## Lattice parameter a and formation energy of crystals of space group Pmm2 that contain selenium

We ran r2SCAN+D3(BJ) calculations in VASP 6.6.1 for 15 crystals of space group Pmm2 that contain selenium. The table shows the resulting lattice parameter a and formation energy.

\begin{tabular}{lrr}
\hline
crystal & a (Å) & formation energy (eV/atom) \\
\hline
W2SeS3 & 3.2005 & -0.885 \\
TaW3Se8 & 3.3395 & -0.683 \\
NbW3Se8 & 3.3400 & -0.699 \\
TaW2MoSe8 & 3.3411 & -0.719 \\
NbW2MoSe8 & 3.3418 & -0.735 \\
TaWMo2Se8 & 3.3421 & -0.752 \\
TaMo3Se8 & 3.3436 & -0.787 \\
NbWMo2Se8 & 3.3436 & -0.768 \\
NbMo3Se8 & 3.3448 & -0.802 \\
W3MoTe2Se6 & 3.3592 & -0.502 \\
TaNbW2Se8 & 3.3724 & -0.772 \\
ZrTaW2Se8 & 3.4158 & -0.824 \\
Nb2MoSnSe8 & 3.4546 & -0.622 \\
Pt3MoTe2Se6 & 3.5299 & -0.128 \\
Zr3NbSe8 & 3.6332 & -1.271 \\
\hline
\end{tabular}

In this set, the formation energy does not follow the lattice parameter a in any clear way. The mean lattice parameter a is 3.3396 Å for the 10 crystals that contain tungsten and 3.4612 Å for the rest.